**Crystals that contain magnesium compared by Fermi velocity and formation energy**

For 8 crystals that contain magnesium, the Fermi velocity and formation energy were calculated with PBE using SIESTA 5.4.2, and the results are collected below.

```
crystal,structure,mean Fermi velocity (×10⁵ m/s),formation energy (eV/atom)
MgRh,CsCl type,5.8,-0.4413
MgZrSb2,R-3m,5.4,-0.4057
MgIr2Sn,Heusler,3.4,-0.2620
MgNiBi,half-Heusler,6.4,-0.1074
BaSrMg2,Cm,4.0,-0.0528
Mg3Sc,Cu3Au type,4.3,-0.0330
MgTi,CsCl type,2.1,0.2596
MgSnTeC,R3m,3.0,0.3226
```

The highest Fermi velocity belongs to MgNiBi, and the lowest to MgTi. As a rule, the Fermi velocity goes down as the formation energy goes up, though not in every case. It does not hold for MgNiBi and MgZrSb2. Here the crystal with the higher formation energy, MgNiBi (-0.1074 eV/atom against -0.4057 eV/atom), is also the one whose Fermi velocity is higher (6.4 ×10⁵ m/s against 5.4 ×10⁵ m/s). Mg3Sc and MgIr2Sn are a further exception. Mg3Sc has the higher formation energy (-0.0330 eV/atom against -0.2620 eV/atom), yet its Fermi velocity is higher (4.3 ×10⁵ m/s against 3.4 ×10⁵ m/s).